## Calculated band gap, ionisation energy and surface energy relative to the bulk and H2 of films that contain silicon

All of the numbers in the following table come from calculations with r2SCAN, run in GPAW 26.7.0. They give the band gap, ionisation energy and surface energy relative to the bulk and H2 of 8 films that contain silicon.

| crystal | crystal structure | film | band gap (eV) | ionisation energy (eV) | surface energy against bulk and H2 (J/m²) |
|---|---|---|---|---|---|
| SiC(10-10) | wurtzite | 13.3 Å, H-capped | 3.012 | 5.106 | −0.01 |
| Si5Sn(11-20) | P3m1 | 4.0 Å, H-capped | 2.313 | 5.216 | 0.12 |
| SiSn(11-20) | wurtzite | 8.5 Å, H-capped | 1.769 | 4.904 | 0.30 |
| SiGe(11-20) | P-6m2 | 9.8 Å, H-capped | 1.498 | 4.726 | 0.25 |
| SiGe5(100) | I-4m2 | 8.0 Å, H-capped | 1.433 | 4.589 | 0.33 |
| Si3Sn(110) | C2/m | 11.6 Å, H-capped | 1.368 | 4.927 | 0.25 |
| Si2Ge3Sn(100) | I-4m2 | 6.1 Å, H-capped | 1.265 | 4.581 | 0.28 |
| SiGe2(001) | C2/c | 9.7 Å, H-capped | 1.226 | 4.708 | 0.23 |

- The band gap and the ionisation energy generally go up together here: where the band gap is larger, the ionisation energy is usually higher too.
- The comparison of SiGe(11-20) with Si3Sn(110) goes against the trend. Although SiGe(11-20) has the larger band gap of the two, 1.498 eV rather than 1.368 eV, its ionisation energy is lower: 4.726 eV against 4.927 eV.
- It can also help to split the table into groups. The 4 crystals that contain germanium have a mean ionisation energy of 4.651 eV, while the rest have a mean of 5.038 eV.
- If we sort the table by ionisation energy, Si5Sn(11-20) comes out on top with 5.216 eV, and Si2Ge3Sn(100) sits at the bottom with 4.581 eV.